### Screening of crystals that contain selenium by band gap and density

The table below lists the band gap and density of 6 crystals that contain selenium, all calculated with PBE in Quantum ESPRESSO.

```
crystal   structure  band gap (eV)  density (g/cm³)
BaCu2Se2     I4/mmm          0.450              6.4
Hg4SeS3       P-43m          0.000              7.3
InAgSe2        R-3m          0.000              6.9
AlAuSe2    P6_3/mmc          0.875              6.7
ZrPbSeO2       P4mm          2.225              6.8
VPbSe3     P6_3/mmc          0.000              7.0
```

On the whole, the band gap and the density run against each other: where the band gap is larger, the density tends to be lower. Compare ZrPbSeO2 with BaCu2Se2: the band gap is larger for ZrPbSeO2 (2.225 eV against 0.450 eV), while the density is higher (6.8 g/cm³ against 6.4 g/cm³).

As is usual for PBE, the band gaps here are likely smaller than measured ones. Since PBE usually gives slightly larger volumes than measured, the densities it gives are slightly too low.